We calculated the volume per atom and density for 13 crystals of space group Fmmm and collected the results in the table below. The method was PBE, and the program was VASP 6.6.1. The mean atomic mass depended only on the formula, so it was not part of the calculated results.

| crystal | volume per atom (Å³) | mean atomic mass (u) | density (g/cm³) |
|---|---|---|---|
| Te | 32.26 | 128 | 6.6 |
| CsSi4Sb2 | 28.45 | 70 | 4.1 |
| Na2H | 22.65 | 16 | 1.1 |
| Ge2Sn | 22.26 | 88 | 6.6 |
| Hf4C | 21.70 | 145 | 11.1 |
| Si2Sb | 21.14 | 59 | 4.7 |
| BiO | 20.82 | 112 | 9.0 |
| Al3Ir2 | 20.34 | 93 | 7.6 |
| BaMg2B2 | 18.42 | 42 | 3.7 |
| MgSi3N2 | 17.66 | 23 | 2.1 |
| NaB2 | 14.22 | 15 | 1.7 |
| B3P2 | 9.87 | 19 | 3.2 |
| ZrH5 | 6.59 | 16 | 4.0 |

Next we compared the density with the mean atomic mass. Crystals with a higher density mostly had a higher mean atomic mass as well, though not in every case. The trend did not hold for every pair. ZrH5 had the higher density (4.0 g/cm³ against 2.1 g/cm³), yet its mean atomic mass (16 u) was lower than that of MgSi3N2 (23 u). Density is the mean atomic mass divided by the volume per atom. For MgSi3N2, the volume per atom was 17.66 Å³, and for ZrH5 it was 6.59 Å³. That was enough to make MgSi3N2 the less dense of the two, even though its atoms were heavier.